The densities of states near the Fermi level of 7 crystals that contain silver were computed with PBE+D3(BJ) in Quantum ESPRESSO 7.5. The table collects the results. The crystal structures had been relaxed beforehand with PBEsol. Unlike the other columns, the mean atomic mass comes from the formula, not from the calculations.

```
crystal   structure  DOS within 0.2 eV of the Fermi level (states/eV per atom)  mean atomic mass (u)
AlCuAg2      P4/mmm                                                      0.285                 76.57
Ag3Sb          Pmmn                                                      0.222                111.34
AgSn3         P-6m2                                                      0.454                116.00
In2AgSn2     I4/mmm                                                      0.411                114.99
In3Ag         P-6m2                                                      0.388                113.08
Cu2AgAu        P3m1                                                      0.297                107.98
In4Ag3Bi         Pm                                                      0.362                123.98
```

AgSn3 has the highest density of states near the Fermi level, at 0.454 states/eV per atom, and Ag3Sb the lowest, at 0.222 states/eV per atom. Where the mean atomic mass is higher, the density of states near the Fermi level is usually higher too. In4Ag3Bi and In2AgSn2 go against this tendency. The mean atomic mass of In4Ag3Bi is higher (123.98 u against 114.99 u), yet its density of states near the Fermi level is lower (0.362 states/eV per atom against 0.411 states/eV per atom). Averaged over the 3 crystals that contain indium, the density of states near the Fermi level is 0.387 states/eV per atom. The other crystals average 0.315 states/eV per atom.